Films that contain chromium: net spin moment per atom and work function

This table gives calculated values of the net spin moment per atom and work function for 19 films that contain chromium. The calculations used PBEsol as implemented in Quantum ESPRESSO.

| crystal | crystal structure | film | net moment per atom (μB) | work function (eV) |
|---|---|---|---|---|
| CrPbO4(010) | Cmmm | 13.4 Å | 0.3 | 5.906 |
| ZnCrFeCo(110) | F-43m | 4.1 Å | 1.6 | 4.628 |
| CrTe(11-20) | NiAs type | 8.1 Å | 1.9 | 4.301 |
| CrWSn4(0001) | – | 10 Å, W at the surface | 0.5 | 4.344 |
| CrB2(11-20) | P6/mmm | 7.4 Å | 0.1 | 5.611 |
| Cr2Mo5B14(11-20) | – | 11 Å, Cr at the surface | 0.2 | 5.595 |
| CrSn2(0001) | – | 10 Å, Cr at the surface | 1.0 | 4.168 |
| CrPtTe2(11-20) | P-3m1 | 8.3 Å | 0.8 | 4.639 |
| Li2CrF6(100) | P4_2/mnm | 6.9 Å | 0.2 | 7.790 |
| Cr2AlB2(100) | Cmmm | 8.7 Å | 0.3 | 4.329 |
| TiCr2S4(001) | C2/m | 15.8 Å | 0.6 | 4.801 |
| TiCrSb2(11-20) | P-3m1 | 6.1 Å | 0.8 | 4.336 |
| TiCrN2(110) | P4/mmm | 6.2 Å | 0.7 | 3.503 |
| TaCrO4(010) | Cmmm | 9.8 Å | 0.5 | 5.366 |
| CrSe(11-20) | NiAs type | 7.4 Å | 1.7 | 4.332 |
| Cr5S4O6(001) | – | 7 Å, S at the surface | 0.7 | 5.358 |
| CrFeTe2(10-10) | P-3m1 | 10.4 Å | 1.1 | 4.613 |
| Mn2CrSe3(100) | Immm | 5.6 Å | 2.1 | 4.036 |
| NbCrSi4(0001) | – | 9 Å, Cr at the surface | 0.4 | 4.562 |

On the whole, the crystals whose work function is larger are those whose net spin moment per atom is smaller. CrPtTe2(11-20) and Cr2AlB2(100) go against this tendency. The work function of CrPtTe2(11-20) is larger (4.639 eV against 4.329 eV), while its net spin moment per atom is larger: 0.8 μB against 0.3 μB.

ZnCrFeCo(110) and NbCrSi4(0001) have nearly the same work function (4.628 eV and 4.562 eV) but clearly different values of the net spin moment per atom: 1.6 μB and 0.4 μB. The work function ranges from 3.503 eV for TiCrN2(110) to 7.790 eV for Li2CrF6(100).